Germanium vacancies: calculated maximum shift of a host atom and outward shift of the neighbours

This table gives the maximum shift of a host atom and outward shift of the neighbours of 11 germanium vacancies, as obtained from PET-OMAD-S calculations carried out in UPET.

```
crystal     crystal structure                                                                             defect  max. shift of a host atom (Å)  mean outward shift of neighbours (Å)
Ca2Pd3Ge                 R-3m                                                       Ge vacancy, cell of 23 atoms                           0.08                                 0.030
PdPtSiGe                   Pm                         Ge vacancy (next to 2 Pd, 4 Pt and 2 Si), cell of 31 atoms                           0.10                                -0.024
Si4Ge3Sn                 P3m1                                        Ge vacancy (next to 4 Si), cell of 31 atoms                           0.32                                -0.193
SrCu2Ge2               I4/mmm                                                       Ge vacancy, cell of 24 atoms                           0.38                                 0.293
SiGe7                    Pmm2  Ge vacancy (site 1 of 5), +3% biaxial strain in the (100) plane, cell of 31 atoms                           0.48                                -0.323
Si2Ge                   P-3m1             Ge vacancy, −1.2% biaxial strain in the (0001) plane, cell of 53 atoms                           0.52                                -0.444
Ge9Sn                     R3m                                         Ge vacancy (site 5 of 9), cell of 29 atoms                           0.73                                -0.402
Si2Ge5Sn                 P3m1                                         Ge vacancy (site 2 of 5), cell of 31 atoms                           0.82                                 0.458
Si4Ge5Sn2C                 Cm                                         Ge vacancy (site 2 of 5), cell of 23 atoms                           1.68                                -0.451
SiGe2Sn3                 P3m1                               Ge vacancy (next to 1 Ge and 3 Si), cell of 23 atoms                           2.00                                -0.561
SiGe4Sn3                 P3m1                                         Ge vacancy (site 3 of 4), cell of 31 atoms                           2.03                                -0.520
```

The largest maximum shift of a host atom in the table belongs to the Ge vacancy in SiGe4Sn3, with 2.03 Å, and the smallest maximum shift of a host atom to the Ge vacancy in Ca2Pd3Ge, with 0.08 Å. In most cases, a larger outward shift of the neighbours goes together with a smaller maximum shift of a host atom.

The trend does not hold for the Ge vacancy in Si2Ge5Sn and the Ge vacancy in Si4Ge3Sn. Although the Ge vacancy in Si2Ge5Sn has the larger outward shift of the neighbours of the two (0.458 Å against -0.193 Å), its maximum shift of a host atom is larger than that of the Ge vacancy in Si4Ge3Sn (0.82 Å against 0.32 Å). Although the outward shift of the neighbours of the Ge vacancy in Si2Ge (-0.444 Å) is close to that of the Ge vacancy in Si4Ge5Sn2C (-0.451 Å), the two differ clearly in maximum shift of a host atom, with 0.52 Å and 1.68 Å. For the 6 crystals that contain tin, the mean maximum shift of a host atom comes to 1.26 Å. The other crystals give a mean of 0.31 Å.